Below you'll find 10 crystals that contain titanium with their Poisson's ratio, shear modulus, elastic constant C44 and density of states near the Fermi level. These are calculated values. The method was PBEsol, run in the unnamed plane-wave code.

```
crystal             Poisson's ratio  shear modulus (GPa)  C44 (GPa)  DOS within 0.2 eV of the Fermi level (states/eV per atom)
Ti3TaC4 (Pm-3m)                0.21                  210        190                                                       0.23
TiNbAlC (P-6m2)                0.21                  119        132                                                       0.34
ZrTi2NbN4 (P4/mmm)             0.25                  176        132                                                       0.40
Ti2Al5W (P4/mmm)               0.27                   70         97                                                       0.53
Ti4O (Pm-3m)                   0.27                   88         97                                                       0.80
HfTi2N2O (I4mm)                0.28                  133         87                                                       0.46
TiAgRhRu (F-43m)               0.42                   36         84                                                       1.32
TiAl2Rh (P3m1)                 0.29                   60         64                                                       0.95
Ti6Ta (I4/mmm)                 0.40                   26         37                                                       1.98
TiNbMo2 (Heusler)              0.39                   47         34                                                       1.07
```

Crystals with a higher density of states near the Fermi level mostly have a lower shear modulus. It is a tendency, not a strict rule. ZrTi2NbN4 and TiNbAlC go against this. ZrTi2NbN4 has the higher density of states near the Fermi level, 0.40 states/eV per atom against 0.34 states/eV per atom. Yet its shear modulus is higher, 176 GPa against 119 GPa. The highest shear modulus belongs to Ti3TaC4, with 210 GPa. The lowest belongs to Ti6Ta, with 26 GPa.